In this example, 8 crystals of space group P3m1 are compared. Their density, density of states near the Fermi level and volume per atom were calculated with r2SCAN, using VASP 6.6.1.

\begin{tabular}{lrrr}
\hline
crystal & density (g/cm³) & DOS within 0.2 eV of the Fermi level (states/eV per atom) & volume per atom (Å³) \\
\hline
Si3Sn2Pb3 & 6.82 & 0.427 & 28.716 \\
SrZnAl2As & 4.05 & 0.242 & 23.143 \\
CuAu3Pd & 13.90 & 0.318 & 18.183 \\
CuPt & 15.72 & 0.493 & 13.658 \\
Zn2CdCuO4 & 6.02 & 0.192 & 12.783 \\
Ta2NbVN4 & 9.39 & 0.315 & 12.423 \\
TaSi3C4 & 5.73 & 0.292 & 11.348 \\
HfNbWC3 & 12.01 & 0.339 & 11.319 \\
\hline
\end{tabular}

When the crystals are compared in pairs, the one with the higher density of states near the Fermi level usually also has the higher density. Not all crystals follow the trend, as Si3Sn2Pb3 and CuAu3Pd show. The density of states near the Fermi level is higher for Si3Sn2Pb3 (0.427 states/eV per atom versus 0.318 states/eV per atom), but the density of Si3Sn2Pb3, 6.82 g/cm³, is lower than that of CuAu3Pd, 13.90 g/cm³. Of all crystals in the table, CuPt has the highest density of states near the Fermi level, 0.493 states/eV per atom, while Zn2CdCuO4 has the lowest density of states near the Fermi level, 0.192 states/eV per atom.